Results for crystals that contain aluminium: density and volume per atom

Entries: 10 crystals that contain aluminium. Columns: density and volume per atom, as calculated with optB88-vdW in SIESTA. The atomic mass column is taken from the formula and was not calculated.

| crystal | structure | mean atomic mass (u) | density (g/cm³) | volume per atom (Å³) |
|---|---|---|---|---|
| AlGa2Sb3 | I-4m2 | 88.6 | 4.808 | 30.609 |
| AlGaIn4As6 | P3m1 | 83.8 | 4.980 | 27.942 |
| AlGa3In2As6 | Cm | 76.3 | 4.895 | 25.877 |
| Al5Cu2Ag5 | P3m1 | 66.8 | 6.837 | 16.220 |
| AlGaIn2B2As6 | Cm | 66.5 | 4.997 | 22.085 |
| AlCu6Sn | Pmm2 | 65.9 | 8.081 | 13.536 |
| Zr3HfAlN3 | P-6m2 | 65.1 | 7.574 | 14.283 |
| AlRh | CsCl type | 64.9 | 7.841 | 13.753 |
| HfTi3AlN3 | P-6m2 | 48.9 | 6.692 | 12.131 |
| VAlO4 | P6_3mc | 23.7 | 1.808 | 21.718 |

- In most cases a larger volume per atom comes with a higher mean atomic mass.
- VAlO4 and AlCu6Sn run against this: VAlO4 has the larger volume per atom (21.718 Å³ against 13.536 Å³), yet its mean atomic mass is lower, 23.7 u against 65.9 u.
- Mean volume per atom: 26.628 Å³ for the 4 crystals that contain gallium, 15.274 Å³ for the rest.